MACE 0.3.16 was used with MACE-MPA-0 to calculate the transverse speed of sound, volume per atom and longitudinal speed of sound of the 10 crystals that contain nitrogen tabulated below.

| crystal | structure | transverse speed of sound (km/s) | volume per atom (Å³) | longitudinal speed of sound (km/s) |
|---|---|---|---|---|
| Lu5YAl2N2 | I4/mmm | 2.98 | 20.30 | 4.777 |
| Lu2In3N5 | Immm | 3.31 | 12.98 | 5.660 |
| AlGa2BP3N | Pm | 3.25 | 15.87 | 5.850 |
| ScGaInN3 | Cm | 3.08 | 14.01 | 5.907 |
| ZrInN2 | P4/mmm | 3.07 | 12.78 | 5.950 |
| Hf2TiVN4 | P2/m | 3.46 | 10.50 | 6.241 |
| Ta5Cr2WN8 | C2/m | 3.45 | 10.24 | 6.530 |
| La3Si2N3O4 | Immm | 3.82 | 12.10 | 6.712 |
| TaMoN2 | P6_3/mmc | 3.73 | 10.40 | 7.302 |
| ScAl6GaN8 | C2/m | 5.84 | 9.06 | 9.846 |

On the whole, transverse speed of sound and longitudinal speed of sound rise together: where the transverse speed of sound is higher, the longitudinal speed of sound tends to be higher as well. The trend does not hold for Lu2In3N5 and ZrInN2. Although Lu2In3N5 has the higher transverse speed of sound of the two (3.31 km/s versus 3.07 km/s), its longitudinal speed of sound of 5.660 km/s is lower than that of ZrInN2 (5.950 km/s). Across the set, transverse speed of sound ranges from 2.98 km/s for Lu5YAl2N2 to 5.84 km/s for ScAl6GaN8.